### Computed outward shift of the neighbours and maximum shift of a host atom for selenium vacancies in crystals that contain selenium

The table below lists the calculated outward shift of the neighbours and maximum shift of a host atom of 16 selenium vacancies in crystals that contain selenium. All values were obtained with MACE-MPA-0 in MACE.

```
crystal       crystal structure                                                               defect  mean outward shift of neighbours (Å)  max. shift of a host atom (Å)
LiAlNi4Se8                F-43m                 Se vacancy (next to 1 Al and 3 Ni), cell of 27 atoms                                 0.577                          1.776
Ge2Sn4Te3Se3                 Pm                           Se vacancy (site 1 of 3), cell of 23 atoms                                −0.287                          1.621
Zn5HgSe6                     Pm                           Se vacancy (site 2 of 6), cell of 23 atoms                                −0.247                          1.089
CdHgSeS                    Pmm2                                         Se vacancy, cell of 31 atoms                                −0.092                          0.800
Zn2SeS                    P-4m2  Se vacancy, −1% biaxial strain in the (001) plane, cell of 31 atoms                                −0.121                          0.698
ZnCd3Se4                  P-43m                                         Se vacancy, cell of 31 atoms                                −0.332                          0.697
GaCuSe2                   I-42d                                         Se vacancy, cell of 31 atoms                                 0.014                          0.653
GaInSe2                       –          Se vacancy (next to 1 Ga and 2 In), sheet, cell of 47 atoms                                −0.102                          0.491
Al4TeSeS2                     –                                  Se vacancy, sheet, cell of 31 atoms                                −0.327                          0.400
ZrTiTe2Se2                    –          Se vacancy (next to 1 Ti and 2 Zr), sheet, cell of 35 atoms                                 0.325                          0.358
MgMnCr4Se8                F-43m                 Se vacancy (next to 3 Cr and 1 Mn), cell of 27 atoms                                 0.181                          0.314
PtSnSe4                       –          Se vacancy (next to 1 Pt and 2 Sn), sheet, cell of 35 atoms                                 0.145                          0.307
InBiSe3                       –          Se vacancy (next to 1 Bi and 2 In), sheet, cell of 19 atoms                                 0.090                          0.277
Bi3SbSe6                      –                    Se vacancy (site 3 of 6), sheet, cell of 19 atoms                                −0.136                          0.265
GeSb2Te3Se                    –                                  Se vacancy, sheet, cell of 27 atoms                                −0.089                          0.169
Y2TeSe                     R-3m                                         Se vacancy, cell of 27 atoms                                −0.135                          0.152
```

No clear connection between the maximum shift of a host atom and the outward shift of the neighbours emerges from these values. Among these crystals, the Se vacancy in LiAlNi4Se8 has the largest maximum shift of a host atom at 1.776 Å, while the Se vacancy in Y2TeSe has the smallest at 0.152 Å.